# Elastic constant C13 and effective electron mass of crystals of space group P6_3/mmc

The table lists elastic constant C13 and effective electron mass for 19 crystals of space group P6_3/mmc. All values were calculated with PBEsol in VASP 6.6.1.

```
crystal  C13 (GPa)  electron mass (mₑ)
RbNiCl3       8.53                 2.7
CsZnBr3       5.45                 0.3
AlCuO2       94.33                 0.7
RbZnCl3       6.87                 0.4
AlInO3      138.64                 0.3
Li3N         16.87                 0.3
CuScO2      109.08                 1.0
LiTaTe2      36.07                 0.4
LiAlC        22.45                 0.3
LaLuO3       90.08                 0.4
Cs3AgO        1.73                 0.6
ScAgO2       91.00                 0.6
NaLiS        20.36                 0.3
SrIF         19.98                 0.4
NaLiS2       15.45                 0.4
RbZnBr3       6.26                 0.7
SrHCl        23.74                 0.6
AlAgO2       73.59                 0.5
LaCuO2       79.74                 0.9
```

In these data, the effective electron mass does not follow the elastic constant C13 in any clear way. Averaged over the 8 crystals that contain oxygen, the elastic constant C13 is 84.77 GPa. The remaining crystals give 16.55 GPa. The elastic constant C13 ranges from 1.73 GPa for Cs3AgO to 138.64 GPa for AlInO3.